## Table of elastic constant C44 and minimum optical phonon frequency for crystals of space group P-4m2

Calculated values of the elastic constant C44 and minimum optical phonon frequency follow for 14 crystals of space group P-4m2. The method is PET-MAD-S 1.6, and the program is UPET.

| crystal | C44 (GPa) | min. optical phonon at Γ (cm⁻¹) |
|---|---|---|
| GaInP2 | 52.15 | 85 |
| Ga2PN | 90.47 | 136 |
| Ca3Zr3In2N2 | 60.28 | 88 |
| TiAlN2 | 120.25 | 290 |
| TiVC2 | 88.47 | 229 |
| GePb3 | 18.30 | 25 |
| YAlN2 | 55.97 | 260 |
| Na2MgZnAs2 | 27.18 | 105 |
| Y3Si2F | 14.10 | 87 |
| Zr2AlSb3 | 44.09 | 74 |
| RbSrInP2 | 3.47 | 40 |
| ReW7 | 97.60 | 96 |
| RbInPbP2 | 0.16 | 43 |
| CsZrCuN2 | 7.39 | 56 |

Crystals with a higher elastic constant C44 mostly have a higher minimum optical phonon frequency as well. ReW7 and YAlN2 run against this tendency. ReW7 has the higher elastic constant C44, 97.60 GPa against 55.97 GPa, but its minimum optical phonon frequency, 96 cm⁻¹, is lower than the 260 cm⁻¹ of YAlN2. Of the crystals in the table, 3 contain aluminium. Their mean minimum optical phonon frequency is 208 cm⁻¹, against 90 cm⁻¹ for the remaining ones.